Computed density and mean nearest-neighbour distance of crystals that contain titanium

The following table reports calculated values of the density and mean nearest-neighbour distance for 12 crystals that contain titanium, obtained at the PET-MAD-S 1.6 level in UPET. Mean atomic masses are included for reference and follow from the formulas rather than from any calculation.

```
crystal      structure  mean atomic mass (u)  density (g/cm³)  mean nearest-neighbour distance (Å)
TiGeN2O             Cm                 32.90             3.84                               1.7993
TiAl2O5         Cmc2_1                 22.73             3.71                               1.8492
ZrTi3O8             P1                 30.23             4.81                               1.8915
Ti2VCN2          P-3m1                 31.12             5.47                               2.0995
TiWC2             R-3m                 63.93            10.39                               2.1656
TiTaC2            Pmmn                 63.21             9.85                               2.1852
Hf2TiC2N          P3m1                 73.81            10.67                               2.2317
Ti2V2Si3Ge        Pmm2                 44.31             5.17                               2.4913
Zr3Ti4NbSi8       Pmm2                 48.92             5.01                               2.6119
Ti3TaZn2Si2       C2/m                 63.94             7.12                               2.7272
Ti2Cd           I4/mmm                 69.38             6.34                               2.8261
Ti6GaPb          P-6m2                 70.52             6.68                               2.8838
```

The data suggest that the mean atomic mass is generally higher in crystals whose mean nearest-neighbour distance is larger. One departure from the trend concerns Ti2V2Si3Ge and TiWC2. Although the mean nearest-neighbour distance of Ti2V2Si3Ge is larger, at 2.4913 Å compared with 2.1656 Å, its mean atomic mass is lower, 44.31 u against 63.93 u.